Calculated band gaps of crystals of space group Pm that contain sulfur

In the table, 8 crystals of space group Pm that contain sulfur are listed together with their band gaps, obtained from LAK calculations performed in VASP 6.6.1. These calculations start from structures relaxed with a different method, PBE+D3(BJ). The mean atomic mass in the table is not a calculated result but follows from the chemical formula.

| crystal | mean atomic mass (u) | band gap (eV) |
|---|---|---|
| WMoS4 | 68.0 | 0.985 |
| W3MoSe6S2 | 98.8 | 0.968 |
| MoSeS | 69.0 | 0.868 |
| Mo4Te2Se3S3 | 81.0 | 0.659 |
| NbW3SeS7 | 79.0 | 0.000 |
| Pt2TeSe2S | 118.0 | 0.000 |
| TaWSeS3 | 90.0 | 0.000 |
| Nb3MoSe3S5 | 64.3 | 0.000 |

For WMoS4 and W3MoSe6S2, the band gaps agree closely (0.985 eV and 0.968 eV), while the mean atomic mass is 68.0 u for the first and 98.8 u for the second. Within this set, the mean atomic mass cannot be inferred from the band gap in any clear way. For the subset of 5 crystals that contain molybdenum, the average band gap amounts to 0.696 eV, whereas the other crystals average 0.000 eV.